### Results for crystals that contain tin: formation energy, minimum direct gap, mean nearest-neighbour distance and density

The table below lists the formation energy, minimum direct gap, mean nearest-neighbour distance and density of 13 crystals that contain tin, all calculated with PBEsol in VASP.

| crystal | formation energy (eV/atom) | minimum direct gap (eV) | mean nearest-neighbour distance (Å) | density (g/cm³) |
|---|---|---|---|---|
| MgHgGeSnO6 (R3) | −1.682 | 1.289 | 1.9814 | 7.5 |
| Ba3SnS4 (Pm-3m) | −1.642 | 0.961 | 3.1195 | 4.5 |
| SnPbO3 (R3c) | −1.500 | 2.237 | 2.1569 | 9.1 |
| CaSnF6 (Fm-3m) | −3.080 | 5.563 | 2.0124 | 3.0 |
| SnSe2 (I-42d) | −0.264 | 0.970 | 2.5527 | 5.1 |
| SrSnS3 (Pnma) | −1.162 | 0.999 | 2.6297 | 4.5 |
| AgSnBO4 (I-4) | −1.509 | 0.947 | 1.6674 | 5.4 |
| SnSiO4 (P2_1/c) | −2.208 | 2.067 | 1.8219 | 5.9 |
| KLaSn2O6 (I-42m) | −2.211 | 1.694 | 2.1660 | 6.4 |
| Ba6SiSnO10 (I-42m) | −2.640 | 1.759 | 2.1848 | 6.0 |
| SnSiO4 (C222_1) | −2.110 | 2.981 | 1.6876 | 3.6 |
| CaSn4O8 (R-3m) | −1.738 | 1.108 | 2.1631 | 5.0 |
| Ba3Ta2SnO9 (P6_3/mmc) | −2.791 | 2.206 | 2.1564 | 7.1 |

In this table, the density shows no clear dependence on the mean nearest-neighbour distance. Of all the entries, SnPbO3 reaches the highest density (9.1 g/cm³), while CaSnF6 has the lowest density (3.0 g/cm³).